Calculated elastic constant C11, shear modulus, volume per atom and Poisson's ratio are tabulated for 10 crystals of space group I4/mmm that contain lead. Calculations were done with MACE-MPA-0 in MACE 0.3.16.

```
crystal,C11 (GPa),shear modulus (GPa),volume per atom (Å³),Poisson's ratio
SrMnPb2,47,11.8,30.7,0.2897
GaPb2,52,7.6,27.6,0.4123
Pb3Te2S,63,19.7,32.8,0.2807
SnPb6Se7,71,21.5,29.9,0.2896
SnPb4Se5,71,21.3,29.7,0.2917
Pb5Se4S,72,22.1,29.7,0.2866
Sn4PbSe5,73,19.8,28.2,0.3140
SnPb4Se2S3,76,22.4,28.1,0.2934
Y2InPb5,76,14.5,28.5,0.3643
Ba2PdPbO4,172,32.7,18.2,0.3127
```

At 0.4123, the Poisson's ratio of GaPb2 is the highest in the table. The lowest is that of Pb3Te2S, at 0.2807. A larger volume per atom mostly goes with a lower Poisson's ratio here. Against this trend, the Poisson's ratio of SrMnPb2 (0.2897) is higher than that of Pb5Se4S (0.2866), even though the volume per atom of SrMnPb2 (30.7 Å³) is larger than that of Pb5Se4S (29.7 Å³). The 3 crystals that contain sulfur have a mean Poisson's ratio of 0.2869, the others a mean of 0.3249. The volume per atom of SnPb4Se2S3 (28.1 Å³) is close to that of Y2InPb5 (28.5 Å³). Their Poisson's ratio, however, is 0.2934 and 0.3643 respectively.